## Crystals of space group P-4m2: calculated elastic constant C12, elastic constant C33, Young's modulus and elastic constant C11

For 15 crystals of space group P-4m2, the elastic constant C12, elastic constant C33, Young's modulus and elastic constant C11 given in the table were obtained from PBE calculations performed with the unnamed code.

| crystal | C12 (GPa) | C33 (GPa) | Young's modulus (GPa) | C11 (GPa) |
|---|---|---|---|---|
| InAuSb2 | 30.70 | 48.1 | 18.9 | 61.36 |
| Cd2PbP2 | 32.73 | 101.4 | 34.7 | 80.55 |
| ZnHgTeS | 23.70 | 62.8 | 38.9 | 76.66 |
| InBSb2 | 38.65 | 97.6 | 67.0 | 82.51 |
| Al6BiSb5 | 18.58 | 73.4 | 70.0 | 89.86 |
| GaAlSb2 | 17.16 | 74.8 | 72.6 | 91.06 |
| GaAlAs2 | 22.10 | 101.3 | 100.0 | 125.32 |
| InBAsP | 52.21 | 156.9 | 103.7 | 132.82 |
| MgZnO2 | 58.60 | 141.4 | 117.3 | 203.22 |
| GaAlP2 | 28.62 | 125.0 | 121.8 | 154.03 |
| Li2MnCoP2 | 45.66 | 114.4 | 122.0 | 170.61 |
| AlGa3P4 | 26.43 | 124.9 | 123.9 | 154.17 |
| Si3C | 90.34 | 235.5 | 186.3 | 177.12 |
| GaAlN2 | 44.20 | 263.7 | 275.2 | 366.06 |
| B2PN | 36.23 | 491.3 | 477.1 | 496.48 |

- The elastic constant C33 ranges from 48.1 GPa for InAuSb2 to 491.3 GPa for B2PN.
- Across the table, the elastic constant C11 generally follows the elastic constant C33: where the elastic constant C33 is higher, the elastic constant C11 is usually higher too.
- For Cd2PbP2 and GaAlSb2 the tendency does not hold. With 101.4 GPa, the elastic constant C33 of Cd2PbP2 is higher than the 74.8 GPa of GaAlSb2, yet its elastic constant C11, 80.55 GPa, is lower than 91.06 GPa.
- A further exception concerns InBAsP and Li2MnCoP2: although InBAsP has the higher elastic constant C33 (156.9 GPa against 114.4 GPa), its elastic constant C11 of 132.82 GPa is lower than the 170.61 GPa found for Li2MnCoP2.
- A mean elastic constant C33 of 248.6 GPa is found for the 3 crystals that contain boron, against 122.2 GPa for the remaining crystals.